### Table of distance to the site's neighbours and maximum gap near the Fermi level for boron-doped crystals

This table gives calculated distance to the site's neighbours and maximum gap near the Fermi level for 12 boron-doped crystals. The method is r2SCAN+rVV10, and the program is the unnamed code.

```
crystal   crystal structure                     defect  mean distance to neighbours (Å)  max. gap near the Fermi level (eV)
SnS2                 P6_3mc  B-doped, cell of 24 atoms                            2.707                                0.49
GaSb            zinc blende  B-doped, cell of 32 atoms                            2.345                                0.54
InSe               P6_3/mmc  B-doped, cell of 32 atoms                            2.272                                0.50
Si2Ge3Sn                 Cm  B-doped, cell of 36 atoms                            2.174                                0.34
ZnSe               wurtzite  B-doped, cell of 36 atoms                            2.153                                1.81
GaP             zinc blende  B-doped, cell of 54 atoms                            2.079                                1.68
AlWO4                  C2/m  B-doped, cell of 36 atoms                            2.033                                0.61
GaN             zinc blende  B-doped, cell of 32 atoms                            1.651                                2.34
InGaZnO4                R3m  B-doped, cell of 28 atoms                            1.526                                1.70
Mg2SiO4               P-3m1  B-doped, cell of 42 atoms                            1.494                                5.11
Y2Si2O7              P2_1/m  B-doped, cell of 44 atoms                            1.474                                4.84
BaO2                 I4/mmm  B-doped, cell of 24 atoms                            1.293                                2.15
```

Crystals with a larger maximum gap near the Fermi level mostly have a smaller distance to the site's neighbours. The tendency does not hold for B-doped GaSb and B-doped Si2Ge3Sn. The maximum gap near the Fermi level of B-doped GaSb is larger (0.54 eV against 0.34 eV), but its distance to the site's neighbours is larger (2.345 Å against 2.174 Å). Of all entries, B-doped SnS2 shows the largest distance to the site's neighbours and B-doped BaO2 the smallest distance to the site's neighbours. A mean distance to the site's neighbours of 1.564 Å holds for the 5 crystals that contain oxygen, against 2.197 Å for the rest.